**Crystals of three elements: density and volume per atom**

For 14 crystals of three elements we calculated the density and volume per atom with PBEsol, using VASP 6.6.1. The results are collected in the table below.

| crystal | structure | density (g/cm³) | volume per atom (Å³) |
|---|---|---|---|
| CuSiSb2 | P4/mmm | 7.145 | 19.47 |
| LiH2N | Fddd | 1.246 | 7.65 |
| Nb2WMo2 | R-3m | 11.521 | 16.19 |
| ZnSiN2 | Pna2_1 | 4.906 | 10.28 |
| Ta3Nb2N5 | Cm | 12.451 | 10.65 |
| HgGeSe | P2_1/m | 8.222 | 23.71 |
| Ga2SbP3 | P3m1 | 4.335 | 22.61 |
| InSbTe2 | R-3m | 6.628 | 30.80 |
| Hf5CN4 | R-3m | 13.857 | 11.51 |
| LiGaS2 | Pna2_1 | 2.956 | 19.77 |
| RbNbO3 | Amm2 | 5.595 | 13.44 |
| K2PtCl6 | P4/mnc | 3.517 | 25.50 |
| ScBiO3 | Pnma | 7.749 | 12.94 |
| MgSc3C | Pm-3m | 2.972 | 19.13 |

The highest density in the table is that of Hf5CN4 (13.857 g/cm³), and the lowest is that of LiH2N (1.246 g/cm³). The data show no consistent trend linking the density to the volume per atom.

In g/cm³, the density is 1.6605 times the ratio of the mean atomic mass in u to the volume per atom in Å³. Of the crystals in the table, 3 contain niobium. Their mean density is 9.856 g/cm³, whereas the remaining crystals average 5.776 g/cm³.